This table contains 6 crystals that contain selenium. Their band gaps were computed with r2SCAN in GPAW. The crystal structures had previously been relaxed with PBEsol. The mean atomic mass follows from the composition and is therefore not a calculated result.

| crystal | mean atomic mass (u) | band gap (eV) |
|---|---|---|
| Al2Se3 (Cc) | 58.2 | 2.52 |
| MgMn3Se4 (P-4m2) | 63.1 | 2.13 |
| NaY3TeSeS3 (P-6) | 65.8 | 1.71 |
| Cu6TeSe3S2 (P3m1) | 67.5 | 0.00 |
| Rb5NaSe3 (P-62m) | 76.4 | 1.55 |
| CdPbSeS (R3m) | 107.7 | 0.86 |

Crystals with a larger band gap tend to have a lower mean atomic mass. One departure is seen for Rb5NaSe3, whose band gap of 1.55 eV is larger than the 0.00 eV of Cu6TeSe3S2, while its mean atomic mass of 76.4 u is higher than the 67.5 u of Cu6TeSe3S2.

For the 3 crystals that contain sulfur, the mean band gap amounts to 0.86 eV. For all others it is 2.07 eV. Values of band gap extend from 0.00 eV, calculated for Cu6TeSe3S2, up to 2.52 eV, calculated for Al2Se3.